**Crystals that contain tellurium: band gaps**

The band gaps listed here for 11 crystals that contain tellurium are calculated values (G0W0@PBE, VASP 6.6.1). Structures were relaxed beforehand with PBEsol. Mean atomic masses come from the chemical formulas, not from the calculations.

| crystal | band gap (eV) | mean atomic mass (u) |
|---|---|---|
| CaTeO4 (I4_1/a) | 4.167 | 38.61 |
| KLiTe (P4/nmm) | 3.925 | 57.88 |
| Li3NbTe2S2 (Cmm2) | 3.427 | 54.13 |
| Ge4TeSeS2 (Pm) | 0.197 | 70.15 |
| Ge2Bi2Te5 (Cm) | 0.425 | 133.47 |
| RbTe (Pbam) | 2.153 | 106.53 |
| SrTe2 (I4/mcm) | 0.900 | 114.27 |
| Rb2Te (antifluorite) | 3.404 | 99.51 |
| MgCdTe2 (R3m) | 2.271 | 97.98 |
| ZnCd2Te2Se (P3m1) | 1.018 | 104.06 |
| CaMgTe2 (P3m1) | 3.588 | 79.90 |

- In this table, a larger band gap usually comes with a lower mean atomic mass.
- The tendency fails for RbTe compared with Ge4TeSeS2. Its band gap is larger (2.153 eV against 0.197 eV), but its mean atomic mass is higher (106.53 u against 70.15 u).
- The band gap is largest for CaTeO4 (4.167 eV) and smallest for Ge4TeSeS2 (0.197 eV).
- Close in band gap (3.427 eV, 3.404 eV), Li3NbTe2S2 and Rb2Te are clearly apart in mean atomic mass (54.13 u, 99.51 u).